Below are 11 sheets that contain tellurium with their layer spacing, electron affinity, energy above the bulk and minimum direct gap, each calculated in the unnamed plane-wave code using r2SCAN+rVV10.

| crystal | form | layer spacing (Å) | electron affinity (eV) | energy above the bulk (J/m²) | minimum direct gap (eV) |
|---|---|---|---|---|---|
| InTe | 3 layers | 8.9523 | 4.1 | 0.23 | 1.259 |
| ScInTe3 | 2 layers | 10.9160 | 4.6 | 0.27 | 0.950 |
| Bi4Sb2Te8S | 2 layers | 10.4087 | 4.5 | 0.29 | 0.713 |
| SiSbTe3 | 2 layers | 7.2348 | 3.9 | 0.30 | 1.239 |
| GeSnBi4Te8 | 2 layers | 14.0813 | 4.3 | 0.30 | 0.869 |
| Bi2Te3 | 2 layers | 10.4970 | 4.4 | 0.31 | 0.878 |
| MoTe4Br | 2 layers | 6.6714 | 4.0 | 0.32 | 1.155 |
| WMoTe4 | 3 layers | 7.2669 | 3.8 | 0.34 | 1.146 |
| MoTe2 | 4 layers | 7.1044 | 4.0 | 0.38 | 1.107 |
| WTe2 | 3 layers | 7.1149 | 3.7 | 0.38 | 1.109 |
| SnTe | 2 layers | 6.3709 | 3.6 | 0.53 | 0.624 |

- Of all entries, InTe has the largest minimum direct gap, 1.259 eV, and SnTe the smallest, 0.624 eV.
- The table shows no consistent connection between minimum direct gap and energy above the bulk.
- The 3 crystals that contain bismuth have a mean minimum direct gap of 0.820 eV, the rest 1.074 eV.